Crystals of space group Pmm2 that contain arsenic and their calculated mean nearest-neighbour distance and density

For 13 crystals of space group Pmm2 that contain arsenic, the mean nearest-neighbour distance and density were calculated with PBE using VASP, and the results are collected in the table below. Unlike the other columns, the mean atomic mass is not calculated but is determined by the formula alone.

| crystal | mean nearest-neighbour distance (Å) | mean atomic mass (u) | density (g/cm³) |
|---|---|---|---|
| Al4Sb2AsP | 2.51 | 57 | 3.7 |
| Ga4AsP3 | 2.40 | 56 | 4.3 |
| CoNiAsP | 2.34 | 56 | 7.0 |
| Al4AsN3 | 1.99 | 28 | 3.6 |
| AlTlAsP | 2.49 | 84 | 5.4 |
| Ca2Cd2AsPCl2 | 2.68 | 60 | 3.5 |
| LiAgSnSbAs | 2.71 | 86 | 5.5 |
| AlGaIn2Sb3As | 2.66 | 96 | 5.1 |
| AlGa3As2P2 | 2.42 | 56 | 4.2 |
| Zn3Sn2PbAs3P3 | 2.48 | 80 | 5.3 |
| Ga4AsPN2 | 2.15 | 52 | 5.2 |
| TaMo3As4 | 2.57 | 96 | 9.6 |
| Al3SbAsP3 | 2.45 | 46 | 3.2 |

As a general tendency, rather than a rule, the crystals with a larger mean nearest-neighbour distance are also those with a higher mean atomic mass. The tendency does not hold for Al3SbAsP3 and CoNiAsP. The mean nearest-neighbour distance is 2.45 Å for Al3SbAsP3 and 2.34 Å for CoNiAsP, but the mean atomic mass of Al3SbAsP3, 46 u, is lower than the 56 u of CoNiAsP. The largest mean nearest-neighbour distance in the table belongs to LiAgSnSbAs, at 2.71 Å, while the smallest is that of Al4AsN3, at 1.99 Å. With PBE, the volumes usually come out slightly too large, and the densities correspondingly slightly too low. Calculations of this kind do not establish whether all of these crystals can be synthesised, and some of them exist only on paper.